The table lists the maximum atomic spin moment, maximum gap near the Fermi level and substitution energy of 12 point defects in crystals that contain manganese, calculated with PBE in VASP 6.6.1.

```
crystal	crystal structure	defect	max. spin moment of an atom (μB)	max. gap near the Fermi level (eV)	substitution energy (eV)
TiMn2SnO6	R3	Bi-doped, cell of 40 atoms	4.388	0.797	6.1
ZrMnO3	R3c	Ga-doped, cell of 40 atoms	4.340	1.501	1.4
MnCd2S3	P3m1	Se-doped, cell of 24 atoms	4.333	0.364	0.2
TiMnO3	R-3	Sb-doped, cell of 40 atoms	4.327	0.454	6.3
Sc2MnSe4	I4_1/amd	Zn-doped, cell of 28 atoms	4.229	0.254	-0.4
MgMnTe2	P-4m2	Ca-doped, cell of 32 atoms	4.151	1.726	-0.9
Ba2MnO3	C2/c	Cr-doped, cell of 24 atoms	4.148	0.347	0.4
MnS	R-3m	Fe-doped, cell of 28 atoms	4.137	0.230	1.0
MnZnS2	Cm	Mg-doped, cell of 32 atoms	4.109	1.279	-1.2
Li2NbMn3O8	C2/m	Ge-doped, cell of 28 atoms	3.896	0.854	1.0
SrMn2O4	I4_1/a	Ni-doped, cell of 28 atoms	3.443	0.829	2.3
LiMnCoO4	Imma	Fe-doped, cell of 28 atoms	2.759	0.209	1.7
```

Ca-doped MgMnTe2 has the largest maximum gap near the Fermi level in the table, at 1.726 eV, while Fe-doped LiMnCoO4 has the smallest, at 0.209 eV. In this table there is no clear relation between the maximum gap near the Fermi level and the maximum atomic spin moment. Defect energies are given for neutral defects, with atoms exchanged with the pure elements.